# Table of longitudinal speed of sound, shear modulus and mean nearest-neighbour distance for crystals that contain strontium

Listed here are 8 crystals that contain strontium with their longitudinal speed of sound, shear modulus and mean nearest-neighbour distance, as calculated with PBEsol in GPAW 26.7.0.

| crystal | structure | longitudinal speed of sound (km/s) | shear modulus (GPa) | mean nearest-neighbour distance (Å) |
|---|---|---|---|---|
| SrSiO3 | cubic perovskite | 8.9 | 160 | 1.984 |
| SrTi2PbO6 | Pmm2 | 5.8 | 75 | 2.027 |
| SrAlGeH | P3m1 | 5.1 | 42 | 2.125 |
| SrSi2 | I4_1/amd | 5.7 | 41 | 2.605 |
| SrMgS2 | P4/mmm | 5.9 | 39 | 2.830 |
| Sr2SeS | P4/mmm | 4.7 | 32 | 3.046 |
| BaSrTe2O6 | Pm | 3.7 | 18 | 2.033 |
| SrMg | CsCl type | 3.8 | 12 | 3.580 |

Where one crystal has a larger mean nearest-neighbour distance than another, its shear modulus is usually lower. Compare SrSi2 and BaSrTe2O6. Although the mean nearest-neighbour distance of SrSi2 (2.605 Å) is larger than that of BaSrTe2O6 (2.033 Å), the shear modulus of SrSi2 (41 GPa) is higher than that of BaSrTe2O6 (18 GPa). The largest mean nearest-neighbour distance in the table belongs to SrMg (3.580 Å), the smallest to SrSiO3 (1.984 Å).